Calculated minimum direct gaps of crystals that contain nitrogen

Using LDA as implemented in Quantum ESPRESSO, we computed the minimum direct gaps of 12 crystals that contain nitrogen. The table below summarizes these values. Before these calculations, the structures had been relaxed with HSE06. The mean atomic mass in the table is not a calculated result, but follows directly from the chemical formula.

\begin{tabular}{lrr}
\hline
crystal & minimum direct gap (eV) & mean atomic mass (u) \\
\hline
HfPbN2 (P4/nmm) & 0.698 & 103 \\
BaHfN2 (P4/nmm) & 1.204 & 86 \\
AlHgNO (Pmma) & 1.834 & 64 \\
SrTaNO2 (P4mm) & 1.236 & 63 \\
CaHfN2 (P4/nmm) & 1.725 & 62 \\
Sc2GaN3 (C2/c) & 1.382 & 34 \\
HfSi5N8 (I-4) & 3.421 & 31 \\
ZnAlNO (Pmc2\_1) & 2.375 & 31 \\
Si3Ge3N8 (R3) & 3.272 & 30 \\
Sc2AlN3 (C2/c) & 1.447 & 26 \\
SrN6 (Fddd) & 3.666 & 25 \\
AlBN2 (R3m) & 3.925 & 16 \\
\hline
\end{tabular}

In general, the minimum direct gap is smaller where the mean atomic mass is higher, although the trend is not strict. The trend does not hold for AlHgNO and Sc2GaN3. Although the mean atomic mass of AlHgNO, 64 u, is higher than that of Sc2GaN3, 34 u, its minimum direct gap is larger, at 1.834 eV against 1.382 eV.